This table holds calculated substitution energy, maximum gap near the Fermi level, change in volume per atom and distance to the site's neighbours for 14 point defects in crystals that contain gallium. The method was PBEsol, run in VASP.

```
crystal      crystal structure                                                              defect  substitution energy (eV)  max. gap near the Fermi level (eV)  change in volume (%)  mean distance to neighbours (Å)
GaPbBO4                   Pnma                                          Si-doped, cell of 28 atoms                     −0.93                                2.52                −5.240                           1.8183
Al3Ga3In2N8                 Pm                                          Ge-doped, cell of 32 atoms                      3.51                                1.12                 1.247                           1.9270
AlGaB2N4                    Cm                                          Mg-doped, cell of 32 atoms                      1.45                                3.68                 0.432                           1.9382
GaBO3                     R-3c                                          Sn-doped, cell of 40 atoms                      6.53                                3.06                 6.468                           1.9562
AlGa3P4                  P-42m  C-doped, +2.4% biaxial strain in the (001) plane, cell of 32 atoms                      2.82                                0.96                −2.275                           2.0282
ScAlGa2N4                   Pm                                          Hf-doped, cell of 32 atoms                      1.57                                2.57                 1.058                           2.0452
Al2Ga3InN6                  Pm                                          Sc-doped, cell of 24 atoms                     −0.11                                1.45                 2.674                           2.0590
Sc2GaN3                  P-3m1                                          Al-doped, cell of 24 atoms                     −2.15                                0.59                −0.827                           2.1141
GaAl3N4                  P-43m                                          Pb-doped, cell of 32 atoms                      6.28                                1.90                 4.180                           2.2426
Ga2TeSO                   Imm2                                          As-doped, cell of 30 atoms                      1.31                                0.93                −1.018                           2.4371
ScGa2InN4                   Pm                                           S-doped, cell of 32 atoms                      0.77                                1.21                 3.998                           2.4385
AlGaInP3                  P3m1                                          Mg-doped, cell of 24 atoms                      0.94                                1.08                 1.053                           2.4876
GaAlAs2                   P3m1                                          Mg-doped, cell of 32 atoms                      0.73                                0.83                 0.845                           2.5381
GaAgTe2                  I-42d                                          Li-doped, cell of 32 atoms                      0.18                                0.40                −0.463                           2.6636
```

- The distance to the site's neighbours ranges from 1.8183 Å for Si-doped GaPbBO4 to 2.6636 Å for Li-doped GaAgTe2.
- The distance to the site's neighbours tends to fall as the maximum gap near the Fermi level rises. It is mostly smaller where the maximum gap near the Fermi level is larger.
- Hf-doped ScAlGa2N4 and Ge-doped Al3Ga3In2N8 break the tendency. With 2.57 eV, the maximum gap near the Fermi level of Hf-doped ScAlGa2N4 is larger than the 1.12 eV of Ge-doped Al3Ga3In2N8. Its distance to the site's neighbours, 2.0452 Å, is larger than the 1.9270 Å of Ge-doped Al3Ga3In2N8.
- Split the table in two. The 3 crystals that contain boron average 1.9042 Å in distance to the site's neighbours. The others average 2.2710 Å.

No charged defects are included. The energies are for atom exchange with the pure elements.